## Survey of formation energy, volume per atom and density in crystals of three elements

This table brings together the formation energy, volume per atom and density of 9 crystals of three elements. The numbers come from calculations with PBE+D3(BJ) in VASP. Mean atomic masses are included for reference. They come from the formulas, not from the calculations.

```
crystal,structure,mean atomic mass (u),formation energy (eV/atom),volume per atom (Å³),density (g/cm³)
Sc3B5N8,Imm2,18.8,-0.670,9.5,3.285
ZrPt3Se8,C2/m,109.0,-0.555,21.3,8.481
HfWSe4,P-6m2,113.0,-0.793,21.9,8.579
As2P5Br3,Cm,54.4,-0.080,22.2,4.077
ZnCdCl4,P2/m,53.3,-1.169,23.2,3.811
GeSnSe4,P-3m1,84.5,-0.240,23.7,5.923
TiSn3Se8,C2/m,86.3,-0.517,24.3,5.902
Sn2TeS3,Pmc2_1,76.9,-0.379,25.0,5.098
In3SbP2,I-4m2,88.0,-0.081,28.6,5.117
```

The highest density belongs to HfWSe4 and the lowest density to Sc3B5N8, with 8.579 g/cm³ and 3.285 g/cm³ respectively. Sorting the table by density shows that the mean atomic mass mostly increases along with it, in the sense that a higher density tends to go with a higher mean atomic mass.

Compare GeSnSe4 with In3SbP2: the density is higher for GeSnSe4 (5.923 g/cm³ against 5.117 g/cm³), while the mean atomic mass is lower (84.5 u against 88.0 u). The volume per atom of In3SbP2 is 28.6 Å³, compared with 23.7 Å³ for GeSnSe4. That extra room is why In3SbP2 ends up less dense, despite its heavier atoms. The 4 crystals that contain selenium have a mean density of 7.221 g/cm³, compared with 4.278 g/cm³ for the rest.